**Computed distance to the site's neighbours and change in volume per atom of point defects in crystals that contain sulfur**

The distance to the site's neighbours and change in volume per atom of 8 point defects in crystals that contain sulfur, calculated at the PET-OMAD-S level with UPET, are listed in the table.

| crystal | crystal structure | defect | mean distance to neighbours (Å) | change in volume (%) |
|---|---|---|---|---|
| Hg4TeSe2S | Amm2 | 25% Cu | 2.44 | −9.25 |
| Zn2Cd2SeS3 | Cm | Al-doped, cell of 32 atoms | 2.30 | −1.20 |
| CuInS2 | I-42d | P-doped, cell of 32 atoms | 2.42 | −1.20 |
| HgSO4 | Pmn2_1 | 25% In | 2.16 | −0.38 |
| TiS | NiAs type | 6.25% Se | 2.53 | 1.05 |
| Cu3AsS4 | Pmn2_1 | Br-doped, cell of 32 atoms | 2.59 | 2.03 |
| Co2NiS4 | spinel | Sn-doped, cell of 28 atoms | 2.49 | 4.69 |
| ZnS | zinc blende | 25% Br | 2.88 | 10.20 |

With 2.88 Å, the distance to the site's neighbours of ZnS with 25% Br is the largest in the set. The smallest distance to the site's neighbours, 2.16 Å, is calculated for HgSO4 with 25% In. A larger change in volume per atom is generally accompanied by a larger distance to the site's neighbours, although the trend is not strict. This tendency is not followed by HgSO4 with 25% In and Hg4TeSe2S with 25% Cu. Although the change in volume per atom of HgSO4 with 25% In is larger (−0.38 % against −9.25 %), its distance to the site's neighbours of 2.16 Å is smaller than the 2.44 Å of Hg4TeSe2S with 25% Cu.